The table lists the basal-plane product of resistivity and mean free path, minimum optical phonon frequency and c-axis Drude plasma energy of 6 crystals of space group P4/mmm, calculated with PBE in VASP.

```
crystal	basal-plane product of resistivity and mean free path (×10⁻¹⁶ Ω m²)	min. optical phonon at Γ (cm⁻¹)	c-axis Drude plasma energy (eV)
Co2AgIr	6.592	95.07	6.3
TaNb	4.351	115.35	7.2
FePd	7.604	163.37	6.3
ZrHfCN	11.913	180.55	6.4
HfNbC2	10.555	185.56	6.5
Al2Ir	10.487	185.88	5.4
```

Crystals with a higher minimum optical phonon frequency tend to have a larger basal-plane product of resistivity and mean free path as well. A departure from this pattern appears for Al2Ir and ZrHfCN. The minimum optical phonon frequency is higher for Al2Ir (185.88 cm⁻¹) than for ZrHfCN (180.55 cm⁻¹), yet the basal-plane product of resistivity and mean free path is smaller for Al2Ir (10.487 ×10⁻¹⁶ Ω m²) than for ZrHfCN (11.913 ×10⁻¹⁶ Ω m²). Across the table, the minimum optical phonon frequency spans from 95.07 cm⁻¹ for Co2AgIr up to 185.88 cm⁻¹ for Al2Ir.